I ran PET-OMAD-S calculations in UPET for 10 crystals that contain tin, and the table collects the resulting maximum zone-centre phonon frequency without LO shift, minimum optical phonon frequency and density.

<table>
<tr><th>crystal</th><th>structure</th><th>max. phonon at Γ, no LO shift (cm⁻¹)</th><th>min. optical phonon at Γ (cm⁻¹)</th><th>density (g/cm³)</th></tr>
<tr><td>GeSn</td><td>C2/m</td><td>159.2</td><td>48</td><td>7.05</td></tr>
<tr><td>SnPb6S7</td><td>R-3</td><td>205.7</td><td>44</td><td>7.40</td></tr>
<tr><td>SnPb2Se3</td><td>P-3m1</td><td>141.9</td><td>42</td><td>7.68</td></tr>
<tr><td>Li2MoSnO6</td><td>R-3</td><td>823.0</td><td>146</td><td>5.13</td></tr>
<tr><td>ZnSn2Pb3Te6</td><td>C2/m</td><td>119.1</td><td>-33</td><td>7.62</td></tr>
<tr><td>PdSn</td><td>NiAs type</td><td>217.6</td><td>112</td><td>9.48</td></tr>
<tr><td>Si2Sn3C3</td><td>Amm2</td><td>1077.4</td><td>-93</td><td>5.29</td></tr>
<tr><td>Ge5Sn7</td><td>P3m1</td><td>242.2</td><td>20</td><td>5.59</td></tr>
<tr><td>Si7GeSn4</td><td>Pm</td><td>471.1</td><td>46</td><td>4.21</td></tr>
<tr><td>Ge9Sn</td><td>R3m</td><td>276.9</td><td>34</td><td>5.35</td></tr>
</table>

- The highest density in the table belongs to PdSn (9.48 g/cm³), and the lowest to Si7GeSn4 (4.21 g/cm³).
- Crystals with a higher density tend to have a lower maximum zone-centre phonon frequency without LO shift, though this is a tendency rather than a strict rule.
- PdSn goes against this. Its density is higher than that of GeSn (9.48 g/cm³ against 7.05 g/cm³), yet its maximum zone-centre phonon frequency without LO shift is higher (217.6 cm⁻¹ against 159.2 cm⁻¹).
- Another exception shows up when Si2Sn3C3 is compared with Si7GeSn4. The density of Si2Sn3C3 is higher, 5.29 g/cm³ against 4.21 g/cm³, yet its maximum zone-centre phonon frequency without LO shift is higher: 1077.4 cm⁻¹ for Si2Sn3C3 and 471.1 cm⁻¹ for Si7GeSn4.

In the table of phonon frequencies, a negative value stands for an imaginary frequency. When one appears, the structure is not stable in this form.